Here we collect calculated values of the maximum zone-centre phonon frequency without LO shift, Debye temperature and shear modulus for 11 crystals of three elements. Every value comes from PBE calculations run in VASP.

\begin{tabular}{lrrr}
\hline
crystal & max. phonon at Γ, no LO shift (cm⁻¹) & elastic Debye temperature (K) & shear modulus (GPa) \\
\hline
Al3GaS6 (R3) & 385.1 & 482 & 46.0 \\
HfTiS4 (Pc) & 393.7 & 344 & 39.4 \\
Sc2Ti2O7 (Fd-3m) & 795.5 & 717 & 94.4 \\
TaRuC2 (P4/mmm) & 552.3 & 474 & 115.8 \\
MgHf2O5 (Cmcm) & 725.0 & 424 & 65.4 \\
MnGeO4 (Cmmm) & 771.8 & 655 & 96.4 \\
Mg3Te2Se (P3m1) & 293.3 & 206 & 13.5 \\
GeSn3O8 (Cmmm) & 727.5 & 544 & 90.7 \\
Li2SnF6 (P-31m) & 537.4 & 431 & 34.5 \\
HgCdTe2 (R3m) & 131.6 & 143 & 13.0 \\
MgAgP (Pnma) & 301.9 & 238 & 17.3 \\
\hline
\end{tabular}

As a general trend, a crystal with a higher Debye temperature tends to have a higher maximum zone-centre phonon frequency without LO shift too. Compare Al3GaS6 with MgHf2O5. The Debye temperature is 482 K for Al3GaS6 and 424 K for MgHf2O5, so Al3GaS6 has the higher Debye temperature, but its maximum zone-centre phonon frequency without LO shift is lower: 385.1 cm⁻¹ against 725.0 cm⁻¹.